The calculations covered 15 crystals of four elements. They were done in UPET 0.3.1 with PET-OMAD-S+D3(BJ). The table records the maximum zone-centre phonon frequency without LO shift and Poisson's ratio for each.

```
crystal,structure,"max. phonon at Γ, no LO shift (cm⁻¹)",Poisson's ratio
Cs2Sn2Br3Cl3,P4mm,213.16,0.314
Al2InSb2As,I-4m2,341.20,0.321
AlIn2SbAs2,Imm2,336.64,0.308
NaVSeS,P-6m2,447.30,0.229
AlIn2AsP2,P3m1,385.01,0.312
In4GeP2Te,I-42m,309.58,0.324
Al3SbAsP,Imm2,407.97,0.299
Ga4In2AsP5,Cm,383.28,0.293
Al2In5SbAs6,Imm2,350.38,0.315
AlGaPN,P3m1,544.41,0.310
YScAl2N4,R-3m,724.54,0.231
Zn2Cd4Se3S3,P3m1,315.11,0.367
ScAl2GaN4,R3m,776.59,0.214
Y2Al2Ga3N7,R3m,707.57,0.268
Al6SbAsP4,Cm,448.35,0.290
```

A higher Poisson's ratio generally went with a lower maximum zone-centre phonon frequency without LO shift. This was a tendency, not a strict rule. The tendency failed for AlGaPN and Ga4In2AsP5. AlGaPN had a higher Poisson's ratio (0.310 against 0.293). But its maximum zone-centre phonon frequency without LO shift of 544.41 cm⁻¹ was higher than the 383.28 cm⁻¹ of Ga4In2AsP5. Another case went against the trend. We compared Al2InSb2As with Cs2Sn2Br3Cl3. The Poisson's ratio was higher for Al2InSb2As (0.321 against 0.314). The maximum zone-centre phonon frequency without LO shift of Al2InSb2As was higher than that of Cs2Sn2Br3Cl3, though (341.20 cm⁻¹ against 213.16 cm⁻¹). A similar Poisson's ratio did not mean a similar maximum zone-centre phonon frequency without LO shift. NaVSeS and YScAl2N4 had Poisson's ratio values of 0.229 and 0.231, but maximum zone-centre phonon frequency without LO shift values of 447.30 cm⁻¹ and 724.54 cm⁻¹.